We ran MACE-MPA-0 calculations in MACE 0.3.16 for 18 crystals with the Heusler structure. The table shows the resulting elastic constant C11 and lattice parameter a.

```
crystal,C11 (GPa),a (Å)
FeCoNi2,149.30,5.673
FeNi2Si,151.11,5.679
AlFeCo2,294.16,5.720
ZnCo2As,200.04,5.794
TiAlNi2,189.27,5.881
Al2NiRu,273.79,5.889
Co2NiSn,176.87,5.908
TiAlRu2,392.68,6.109
MnCo2Pb,201.72,6.144
Ni2AuSb,142.39,6.230
ZrCdCu2,150.27,6.425
TiHgPt2,108.01,6.510
CoAg2Sn,84.01,6.533
MgCdAg2,67.65,6.710
LiPdSn2,83.66,6.814
Lu2MgGa,78.00,7.183
PrMg2Cd,68.76,7.278
AgAuPb2,53.11,7.328
```

Compare the elastic constant C11 and lattice parameter a columns. Mostly, where the elastic constant C11 is higher, the lattice parameter a is smaller. The trend is not strict. For TiAlRu2 the elastic constant C11 is 392.68 GPa, for FeCoNi2 it is 149.30 GPa. So TiAlRu2 has the higher elastic constant C11. But the lattice parameter a of TiAlRu2 (6.109 Å) is larger than that of FeCoNi2 (5.673 Å). The mean elastic constant C11 is 287.48 GPa for the 4 crystals that contain aluminium. It is 122.49 GPa for the remaining crystals.